Here we report calculated ionisation energy and band gap for 7 films with (001) faces. All values come from r2SCAN calculations run in VASP 6.6.1. Structural relaxation was carried out separately, with PBE, ahead of these calculations.

| crystal | crystal structure | film | ionisation energy (eV) | band gap (eV) |
|---|---|---|---|---|
| ScGaO3(001) | C2/m | 11.7 Å | 6.9 | 2.95 |
| Si5Se2O8(001) | – | 9 Å, Se at the surface | 6.8 | 2.83 |
| Li2CO3(001) | C2/c | 11.5 Å | 6.4 | 5.76 |
| MgO(001) | rock salt | 17.0 Å | 5.5 | 4.26 |
| Ge(001) | P4_32_12 | 5.4 Å, H-capped | 5.4 | 2.06 |
| KSbS2(001) | C2/c | 11.9 Å | 5.0 | 1.68 |
| SnSe(001) | rock salt | 12.1 Å | 4.3 | 0.72 |

The ionisation energy and the band gap largely go together in this set: a higher ionisation energy usually comes with a larger band gap. Compare ScGaO3(001) and Li2CO3(001). ScGaO3(001) has the higher ionisation energy, 6.9 eV against 6.4 eV, yet the band gap of ScGaO3(001), at 2.95 eV, is smaller than the 5.76 eV of Li2CO3(001). At the top end of the band gap values sits Li2CO3(001) with 5.76 eV. At the bottom end is SnSe(001) with 0.72 eV.